The maximum zone-centre phonon frequency without LO shift, minimum optical phonon frequency, volume per atom and Fermi velocity of crystals of the Cu3Au type

The 10 crystals of the Cu3Au type in the following table are characterised by their maximum zone-centre phonon frequency without LO shift, minimum optical phonon frequency, volume per atom and Fermi velocity, each value being the result of a calculation with WC in SIESTA 5.4.2.

| crystal | max. phonon at Γ, no LO shift (cm⁻¹) | min. optical phonon at Γ (cm⁻¹) | volume per atom (Å³) | mean Fermi velocity (×10⁵ m/s) |
|---|---|---|---|---|
| ZnAg3 | 198.3 | 115.1 | 16.1 | 12.2 |
| Ag3Bi | 139.9 | 75.9 | 20.0 | 11.0 |
| CuAu3 | 190.1 | 95.3 | 15.8 | 9.4 |
| TiAl3 | 355.3 | 261.6 | 15.5 | 5.2 |
| AuPt3 | 198.4 | 124.5 | 15.7 | 4.1 |
| TiZn3 | 280.1 | 176.6 | 14.2 | 3.7 |
| GaFe3 | 294.1 | 187.8 | 11.8 | 2.8 |
| TiPd3 | 228.4 | 153.1 | 14.5 | 2.5 |
| Ni3Si | 330.2 | 201.3 | 10.5 | 1.6 |
| Ni3Ge | 270.5 | 140.4 | 11.1 | 1.6 |

The Fermi velocity and the volume per atom tend to go together: where the Fermi velocity is higher, the volume per atom is mostly larger as well. The tendency does not hold everywhere. Compared with Ag3Bi, ZnAg3 has the higher Fermi velocity (12.2 ×10⁵ m/s against 11.0 ×10⁵ m/s) but a volume per atom that is smaller, 16.1 Å³ against 20.0 Å³. Of the crystals listed, Ag3Bi has the largest volume per atom, 20.0 Å³, and Ni3Si the smallest, at 10.5 Å³.